## Oxygen vacancies: outward shift of the neighbours and defect formation energy

Scope: 8 oxygen vacancies. Quantities: outward shift of the neighbours and defect formation energy. All were calculated with SevenNet-0 in SevenNet 0.13.0.

```
crystal    crystal structure                                      defect  mean outward shift of neighbours (Å)  defect formation energy (eV)
MgZnO2                  Cmmm   O vacancy (site 2 of 2), cell of 31 atoms                                 −0.10                           5.2
BaTi2As2O             P4/mmm                 O vacancy, cell of 23 atoms                                  0.08                           5.2
ZrHf3O8                 Pmm2   O vacancy (site 6 of 6), cell of 23 atoms                                 −0.09                           6.3
ZrHfO4                  Pmmn   O vacancy (site 3 of 4), cell of 47 atoms                                  0.22                           5.2
HfTiPb2O6               I4mm  O vacancy (next to 1 Hf), cell of 29 atoms                                  0.31                           5.0
MgSiO3                  C2/m  O vacancy (next to 3 Si), cell of 29 atoms                                  0.08                           6.9
TiO2                    Pnma   O vacancy (2-fold site), cell of 23 atoms                                  0.29                           5.7
Mg5ZnO6                P-6m2   O vacancy (site 4 of 4), cell of 35 atoms                                 −0.07                           4.9
```

The O vacancy in MgSiO3 has the highest defect formation energy in the table, at 6.9 eV. The O vacancy in Mg5ZnO6 has the lowest, at 4.9 eV. The outward shift of the neighbours does not follow the defect formation energy in any clear way in this set. Each defect is neutral. Its energy counts atoms as exchanged with the pure elements.